# Results for crystals of space group R3m: density and maximum zone-centre phonon frequency without LO shift

The table below lists the density and maximum zone-centre phonon frequency without LO shift of 20 crystals of space group R3m, all calculated with MACE-MPA-0 in MACE.

| crystal | density (g/cm³) | max. phonon at Γ, no LO shift (cm⁻¹) |
|---|---|---|
| Sn5Bi3 | 8.145 | 96 |
| Mg3GaAu3Sb | 8.498 | 280 |
| Si3CO8 | 2.026 | 1327 |
| ZrSi4C5 | 3.743 | 812 |
| ScGaN2 | 4.479 | 561 |
| Co2NiPt | 12.316 | 246 |
| Hf2CoAuSn2 | 11.393 | 227 |
| Ga3PO7 | 4.641 | 1067 |
| CuSbSe2 | 5.307 | 178 |
| Na2ZrAlBO6 | 3.139 | 1099 |
| GeSb7 | 6.133 | 165 |
| ZrSiC2 | 4.427 | 657 |
| AlNi2AuSb2 | 8.834 | 232 |
| ZnAlSbSe | 4.505 | 319 |
| Si9Ge5 | 3.424 | 409 |
| MgCdTe2 | 4.563 | 230 |
| Al3CoCu3 | 6.061 | 290 |
| LiFeO2 | 3.915 | 512 |
| Al6GaBiAs6 | 4.304 | 360 |
| CaHf2PbO6 | 8.073 | 791 |

Of all the crystals in the table, Co2NiPt has the highest density, at 12.316 g/cm³, and Si3CO8 the lowest density, at 2.026 g/cm³. As a rule, though not without exceptions, the crystals whose density is higher have a lower maximum zone-centre phonon frequency without LO shift. One exception is worth pointing out: Ga3PO7 has a higher density than Si9Ge5 (4.641 g/cm³ against 3.424 g/cm³), but its maximum zone-centre phonon frequency without LO shift is higher, 1067 cm⁻¹ compared with 409 cm⁻¹. Another exception is found with CaHf2PbO6 and ZnAlSbSe. CaHf2PbO6 has the higher density of the two (8.073 g/cm³ against 4.505 g/cm³), yet its maximum zone-centre phonon frequency without LO shift is higher than that of ZnAlSbSe (791 cm⁻¹ against 319 cm⁻¹). It helps to split the table in two. Of the crystals, 3 contain cobalt, and their mean density is 9.923 g/cm³, whereas the other crystals have a mean of 5.186 g/cm³. A similar density does not guarantee a similar maximum zone-centre phonon frequency without LO shift. Sn5Bi3 has 8.145 g/cm³ and CaHf2PbO6 has 8.073 g/cm³, yet their maximum zone-centre phonon frequency without LO shift values are 96 cm⁻¹ and 791 cm⁻¹.